For 12 crystals of three elements, electron–phonon coupling constant, Poisson's ratio and basal-plane phonon-limited resistivity at 300 K were computed at the PBEsol level with the unnamed plane-wave code, as listed below.

```
crystal   structure  electron–phonon coupling λ  Poisson's ratio  basal-plane phonon-limited resistivity at 300 K (μΩ cm)
In2SbP         R-3m                       1.317             0.34                                                     31.7
Ta2CuRu        P4mm                       0.340             0.33                                                     20.6
SrGa3Pt        I4mm                       0.523             0.32                                                     17.1
ZrTaAl2      P4/mmm                       0.473             0.29                                                     16.4
NbAlRh2      P4/mmm                       0.563             0.29                                                     13.0
TiGa2Ag       P-6m2                       0.429             0.28                                                     22.9
La3Sb2S       P-3m1                       0.278             0.27                                                     39.4
Ti5Al4Cu     P4/mmm                       0.326             0.27                                                     19.3
Zr2W3N5       P-6m2                       0.449             0.26                                                     41.3
Mo2AsP        P-6m2                       0.274             0.25                                                     14.5
Y3Mg2Al       P-3m1                       0.411             0.25                                                     53.0
HfTiSi        P-62m                       0.171             0.24                                                     57.5
```

In2SbP has the highest Poisson's ratio in the table, 0.34, and HfTiSi the lowest, 0.24. Crystals with a larger electron–phonon coupling constant mostly have a higher Poisson's ratio as well. Counterexample: Zr2W3N5, electron–phonon coupling constant 0.449, Poisson's ratio 0.26, against Ta2CuRu, electron–phonon coupling constant 0.340, Poisson's ratio 0.33. The electron–phonon coupling constant is larger for Zr2W3N5, the Poisson's ratio lower.